I ran LDA calculations in Elk 10.4.9 for 7 crystals that contain carbon, and the table gives the resulting minimum direct gaps. Structural relaxation was carried out separately, with PBE+D3(BJ), prior to these calculations. The mean atomic mass requires no calculation beyond the formula itself.

```
crystal    structure  minimum direct gap (eV)  mean atomic mass (u)
GeC             R-3m                     0.88                  42.3
GeC         P6_3/mmc                     1.18                  42.3
Ge2CO2         I-4m2                     1.31                  37.9
Li2Be2SeC       P4mm                     1.77                  20.5
SiC         P6_3/mmc                     1.47                  20.0
SiCO4           Cmmm                     2.59                  17.3
Be3CS           P3m1                     2.08                  14.2
```

The minimum direct gap ranges from 0.88 eV for GeC (R-3m) to 2.59 eV for SiCO4. Crystals with a larger minimum direct gap tend to have a lower mean atomic mass, although the trend is not strict. This does not hold for Li2Be2SeC and SiC. Although the minimum direct gap of Li2Be2SeC is larger (1.77 eV compared with 1.47 eV), its mean atomic mass is higher (20.5 u compared with 20.0 u).